## Point defects in crystals that contain niobium: gap between filled and empty levels and maximum atomic spin moment

The gap between filled and empty levels and maximum atomic spin moment of 6 point defects in crystals that contain niobium were computed at the PBE0 level with the unnamed plane-wave code. The table below collects the results. The geometries had been relaxed with a different method, PBEsol, prior to these calculations.

| crystal | crystal structure | defect | gap between filled and empty levels (eV) | max. spin moment of an atom (μB) |
|---|---|---|---|---|
| ScNbGe2O8 | I-4 | Ge vacancy (site 1 of 2), cell of 23 atoms | 2.8 | 0.72 |
| Ta3NbO10 | Amm2 | As-doped, cell of 28 atoms | 2.7 | 0.39 |
| Y2TaNbO8 | C2 | middle pair of N dopants, cell of 24 atoms | 2.6 | 1.30 |
| TaNbAl2N4O2 | P1 | N vacancy (site 1 of 4), cell of 29 atoms | 1.9 | 0.16 |
| YNbO4 | P2/c | H interstitial, cell of 25 atoms | 1.7 | 0.37 |
| CsNbWO6 | Imma | W vacancy, cell of 35 atoms | 1.1 | 0.75 |

The calculated gap between filled and empty levels was largest for the Ge vacancy in ScNbGe2O8 (2.8 eV) and smallest for the W vacancy in CsNbWO6 (1.1 eV). No clear relation between maximum atomic spin moment and gap between filled and empty levels was seen in this table.